A table of crystals of three elements with minimum optical phonon frequency, density and volume per atom

Here are 13 crystals of three elements. We calculated their minimum optical phonon frequency, density and volume per atom with PBEsol, using the unnamed plane-wave code. The mean atomic mass is here for reference. It's fixed by the formula, not computed.

```
crystal           mean atomic mass (u)  min. optical phonon at Γ (cm⁻¹)  density (g/cm³)  volume per atom (Å³)
WMoGe (I-4m2)                    117.5                          −111.51             11.7                16.639
Ta3VC4 (Cmmm)                     80.2                            67.45             12.7                10.467
HfZnN2 (P3m1)                     68.0                            87.73              9.5                11.881
Zn4Se3S (R3m)                     66.3                            43.39              5.1                21.543
WMo5N6 (C2/m)                     62.3                           119.61             10.5                 9.807
In2AgAu2 (P-3m1)                 146.3                            47.74             11.8                20.647
GeSn3O8 (Pmmm)                    46.4                            84.54              6.7                11.519
ZrHf3N4 (I4/mmm)                  85.3                           115.53             12.3                11.502
TiAlPt2 (P4mm)                   116.3                            85.40             12.5                15.431
WSiN2 (P3m1)                      60.0                           192.26              9.7                10.317
AlCu2Ag (P4mm)                    65.5                           116.36              8.1                13.466
ZrGeO3 (Amm2)                     42.4                          −227.54              5.0                13.986
TiMo3N4 (P-6m2)                   49.0                           132.11              8.4                 9.711
```

- The volume per atom and the minimum optical phonon frequency mostly pull in opposite directions. The crystals with the larger volume per atom tend to have the lower minimum optical phonon frequency.
- Here's an exception. The volume per atom of AlCu2Ag, 13.466 Å³, is larger than the 10.467 Å³ of Ta3VC4. Even so, the minimum optical phonon frequency of AlCu2Ag is higher: 116.36 cm⁻¹, where Ta3VC4 has 67.45 cm⁻¹.
- Which crystal has the highest minimum optical phonon frequency? That's WSiN2, at 192.26 cm⁻¹. The lowest belongs to ZrGeO3, at −227.54 cm⁻¹.

The table lists phonon frequencies. A negative number in it is really an imaginary frequency. And an imaginary frequency means the structure isn't stable in this form.